## Table of density of states near the Fermi level and work function: sheets that contain sulfur

Listed below are 15 sheets that contain sulfur with their density of states near the Fermi level and work function. All values were calculated with LDA, using Quantum ESPRESSO. Crystal structures were relaxed with PBE+D3(BJ) before these calculations.

```
crystal	form	DOS within 0.2 eV of the Fermi level (states/eV per atom)	work function (eV)
TiPS3	single layer	0.58	4.46
ReSeS	4 layers	0.65	4.51
ReWS4	single layer	0.49	4.63
ReMoS4	single layer	0.50	4.77
VSeS	3 layers	0.75	5.20
TaNbSe2S2	single layer	0.54	5.24
Ta2SiS2	2 layers	0.36	5.31
VS2	3 layers	0.67	5.78
NbSeS	4 layers	0.87	5.89
TiS2	5 layers	0.20	6.09
TaS2	turned 180°, S over S	0.76	6.19
VMoS4	2 layers	0.54	6.23
NbS2	turned 180°, S over a hollow	0.82	6.34
TiMoS4	single layer	0.56	6.34
HfMoS4	2 layers	0.52	6.40
```

The density of states near the Fermi level and the work function show no obvious connection here. NbSeS has the highest density of states near the Fermi level in the table, at 0.87 states/eV per atom, and TiS2 the lowest, at 0.20 states/eV per atom. Mean density of states near the Fermi level: 0.74 states/eV per atom for the 3 crystals that contain niobium, 0.55 states/eV per atom for the rest.